The following table contains calculated values of the ionisation energy, electron affinity and band gap for 18 films with (11-20) faces. The calculations were performed in GPAW 26.7.0 with HSE06@PBE. The calculations were performed on structures that had been relaxed beforehand with PBEsol.

| crystal | crystal structure | film | ionisation energy (eV) | electron affinity (eV) | band gap (eV) |
|---|---|---|---|---|---|
| SrZnCdAs2(11-20) | P3m1 | 6.5 Å | 4.27 | 3.3 | 1.00 |
| K4HgP2(11-20) | R-3m | 5.6 Å | 2.48 | 1.4 | 1.11 |
| GaSb(11-20) | wurtzite | 10.8 Å | 4.95 | 3.6 | 1.30 |
| AgBiS2(11-20) | R-3m | 8.0 Å | 5.16 | 3.7 | 1.46 |
| Li4NCl(11-20) | R-3m | 3.6 Å | 3.65 | 1.7 | 1.90 |
| AlInP2(11-20) | P3m1 | 18.0 Å | 5.67 | 3.7 | 1.99 |
| GaP(11-20) | wurtzite | 15.3 Å | 5.70 | 3.6 | 2.08 |
| Si2Ge(11-20) | P3m1 | 5.9 Å, H-capped | 5.16 | 3.0 | 2.16 |
| Al2SbP(11-20) | P3m1 | 4.1 Å | 5.87 | 3.5 | 2.35 |
| AlInO3(11-20) | R3m | 4.9 Å | 7.36 | 4.6 | 2.77 |
| Al2AsP(11-20) | R3m | 3.9 Å | 6.28 | 3.4 | 2.86 |
| AlAgO2(11-20) | P6_3/mmc | 5.8 Å | 6.33 | 3.5 | 2.87 |
| Ag2BrCl(11-20) | R-3m | 3.9 Å | 7.02 | 4.1 | 2.95 |
| Zn2CdHgS4(11-20) | P3m1 | 5.9 Å | 6.70 | 3.7 | 3.02 |
| GaAlN2(11-20) | R3m | 6.3 Å | 6.63 | 3.4 | 3.28 |
| CaSb2O6(11-20) | P-31m | 10.5 Å | 8.56 | 5.0 | 3.57 |
| MgO2(11-20) | R-3m | 4.8 Å | 5.61 | 1.9 | 3.67 |
| LaYO3(11-20) | P3m1 | 3.8 Å | 5.53 | 1.2 | 4.30 |

As a rule, though not without exceptions, the crystals with the higher ionisation energy are also those with the larger electron affinity. This does not hold for Al2AsP(11-20) and AgBiS2(11-20). The ionisation energy is 6.28 eV for Al2AsP(11-20) and 5.16 eV for AgBiS2(11-20), whereas the electron affinity is 3.4 eV for Al2AsP(11-20) and 3.7 eV for AgBiS2(11-20), so that the electron affinity of Al2AsP(11-20) is smaller. A close match in ionisation energy does not imply a close match in electron affinity. The ionisation energy of AlInP2(11-20) is 5.67 eV and that of MgO2(11-20) is 5.61 eV, while the corresponding electron affinities are 3.7 eV and 1.9 eV. For the 3 crystals in the table that contain antimony, the mean electron affinity amounts to 4.0 eV. The remaining crystals average 3.1 eV.